Below are calculated mean nearest-neighbour distance and density of states near the Fermi level for 7 films with (101) faces. The method throughout is PBEsol, and the code is the unnamed code.

```
crystal,crystal structure,film,mean nearest-neighbour distance (Å),DOS within 0.2 eV of the Fermi level (states/eV per atom)
Th2Cu(101),I4/mcm,6.7 Å,2.85,1.4
FeBi2(101),I4/mcm,10.9 Å,2.65,1.0
Th3Si2(101),P4/mbm,7.3 Å,2.78,0.9
Co2SiSn3(101),–,"8 Å, Si at the surface",2.45,0.7
Ta2Nb3Rh5(101),–,"11 Å, Ta at the surface",2.65,0.7
Al9Co8Ru2Ge(101),–,"11 Å, Ge at the surface",2.43,0.7
NiRuSi4(101),P4/mmm,9.5 Å,2.33,0.5
```

- The mean nearest-neighbour distance ranges from 2.33 Å for NiRuSi4(101) up to 2.85 Å for Th2Cu(101).
- Where the mean nearest-neighbour distance is larger, the density of states near the Fermi level is usually higher too.
- Take Th3Si2(101) (mean nearest-neighbour distance 2.78 Å, density of states near the Fermi level 0.9 states/eV per atom) and FeBi2(101) (mean nearest-neighbour distance 2.65 Å, density of states near the Fermi level 1.0 states/eV per atom). The first has the larger mean nearest-neighbour distance, but its density of states near the Fermi level is lower, which goes against the trend.